**Computed density and band gap for selected crystals of space group P2_1/c**

We calculated the density and band gap for 9 crystals of space group P2_1/c with PBE in the unnamed code. The results are given in the table. The column for mean atomic mass did not come from the calculations. It was worked out from the formula.

```
crystal  density (g/cm³)  band gap (eV)  mean atomic mass (u)
Ta2F                13.0           0.00                126.97
HfO2                 9.8           4.04                 70.16
AlAs4                5.0           0.00                 65.33
SnO2                 6.6           0.68                 50.24
ZrO2                 5.7           3.66                 41.07
CuO                  5.8           1.16                 39.77
C2S3                 1.6           1.89                 24.04
Na                   1.0           0.00                 22.99
PN                   3.7           1.04                 22.49
```

Taking only the 4 crystals that contain oxygen, we obtained a mean band gap of 2.39 eV, compared with 0.59 eV for all others. We found no clear connection between band gap and density among these crystals.

As is usual for PBE, the calculated band gaps were likely smaller than measured ones.